Calculated values for films with (010) faces: surface energy, band gap, mean nearest-neighbour distance and electron affinity

Collected below are the surface energy, band gap, mean nearest-neighbour distance and electron affinity of 18 films with (010) faces, obtained from r2SCAN calculations carried out with VASP.

| crystal | crystal structure | film | surface energy (J/m²) | band gap (eV) | mean nearest-neighbour distance (Å) | electron affinity (eV) |
|---|---|---|---|---|---|---|
| Ge2SnN4(010) | P2_1/m | 6.4 Å | 1.875 | 0.937 | 1.820 | 5.3 |
| Al3Ga2P5(010) | Cm | 5.8 Å | 1.058 | 0.735 | 2.333 | 5.0 |
| Ta2O5(010) | Pmmn | 19.5 Å | 0.803 | 1.454 | 1.920 | 4.4 |
| Cd3Se2S(010) | Cmc2_1 | 7.4 Å | 0.343 | 1.825 | 2.533 | 4.2 |
| Al2BAs3(010) | Imm2 | 11.4 Å | 1.086 | 0.847 | 2.229 | 4.0 |
| GaAlSb2(010) | Pmc2_1 | 15.0 Å | 0.568 | 0.855 | 2.646 | 4.0 |
| In4AsP3(010) | Cm | 8.4 Å | 0.592 | 1.725 | 2.532 | 3.8 |
| PbSnS2(010) | Amm2 | 10.2 Å | 0.375 | 1.188 | 2.585 | 3.8 |
| MgCdHgTe3(010) | Imm2 | 4.6 Å | 0.228 | 1.931 | 2.751 | 3.7 |
| Al2PN(010) | Cm | 5.2 Å | 1.301 | 2.087 | 1.951 | 3.6 |
| Ga3In2As5(010) | Cm | 4.1 Å | 0.503 | 1.856 | 2.439 | 3.5 |
| MgPbS2(010) | Pmmn | 11.4 Å | 0.142 | 1.887 | 2.613 | 2.8 |
| Sc2HfGeO7(010) | Cm | 13.2 Å | 1.302 | 4.421 | 1.879 | 2.5 |
| PbF2(010) | Pnma | 3.9 Å | 0.252 | 5.271 | 2.293 | 1.8 |
| BaSnS2(010) | P2_1/c | 12.5 Å | 0.249 | 2.313 | 2.693 | 1.7 |
| KSeCN(010) | Pbcm | 13.4 Å | 0.199 | 4.184 | 1.760 | 1.7 |
| RbO(010) | Immm | 11.9 Å | 0.305 | 1.683 | 2.142 | 1.0 |
| CaAl2O4(010) | P2_1/m | 9.4 Å | 1.113 | 4.620 | 1.934 | 1.0 |

At the upper end of the band gap values stands PbF2(010) with 5.271 eV. The lower end is held by Al3Ga2P5(010), with 0.735 eV. Crystals with a larger band gap tend to have a smaller electron affinity. The tendency is not without exceptions. Thus Al2PN(010) has a larger band gap than RbO(010) (2.087 eV against 1.683 eV), yet its electron affinity is larger: 3.6 eV compared with 1.0 eV. Of the crystals listed, 3 contain gallium. Their mean band gap is 1.149 eV, against 2.425 eV for the remainder.